**Poisson's ratio, elastic constant C12, elastic constant C44 and Young's modulus of crystals that contain cobalt**

For 6 crystals that contain cobalt, Poisson's ratio, elastic constant C12, elastic constant C44 and Young's modulus were calculated with PBEsol, using the unnamed code.

| crystal | structure | Poisson's ratio | C12 (GPa) | C44 (GPa) | Young's modulus (GPa) |
|---|---|---|---|---|---|
| AlCoCuRu | P4mm | 0.32 | 182 | 151.14 | 221 |
| Al4CoNiRu2 | I4/mmm | 0.26 | 82 | 124.29 | 279 |
| TiAlCoRu | F-43m | 0.26 | 129 | 122.05 | 316 |
| CoSi2 | fluorite | 0.33 | 161 | 93.73 | 195 |
| Al2Co | antifluorite | 0.32 | 86 | 48.75 | 138 |
| CoGe2 | fluorite | 0.37 | 114 | 42.87 | 113 |

TiAlCoRu has the highest Young's modulus in the table, 316 GPa, and CoGe2 the lowest, 113 GPa. A lower Poisson's ratio is mostly found in crystals whose Young's modulus is higher. An exception: CoSi2 has a higher Young's modulus than Al2Co (195 GPa against 138 GPa), while its Poisson's ratio is higher (0.33 against 0.32). 3 crystals here contain ruthenium. Their Young's modulus averages 272 GPa, against 149 GPa for the others.